This covers 8 crystals that contain selenium. For each one the table gives volume per atom and band gap, calculated with optB88-vdW in CP2K.

```json
[
  {"crystal": "Al2Ag2SeS3", "structure": "C2", "volume per atom (Å³)": 22.5, "band gap (eV)": 1.7},
  {"crystal": "LiYSe2", "structure": "R-3m", "volume per atom (Å³)": 23.2, "band gap (eV)": 1.6},
  {"crystal": "WSeS", "structure": "P-3m1", "volume per atom (Å³)": 20.0, "band gap (eV)": 0.9},
  {"crystal": "BaTiSe3", "structure": "P3m1", "volume per atom (Å³)": 27.6, "band gap (eV)": 0.5},
  {"crystal": "Hf2Sn2Se3S5", "structure": "Cm", "volume per atom (Å³)": 24.6, "band gap (eV)": 0.0},
  {"crystal": "NbW3Te6Se2", "structure": "Pm", "volume per atom (Å³)": 26.5, "band gap (eV)": 0.0},
  {"crystal": "Pt3Se5S", "structure": "P3m1", "volume per atom (Å³)": 21.3, "band gap (eV)": 0.0},
  {"crystal": "Mo2TeSe", "structure": "P3m1", "volume per atom (Å³)": 20.7, "band gap (eV)": 0.0}
]
```

I see no clear link between volume per atom and band gap in this table.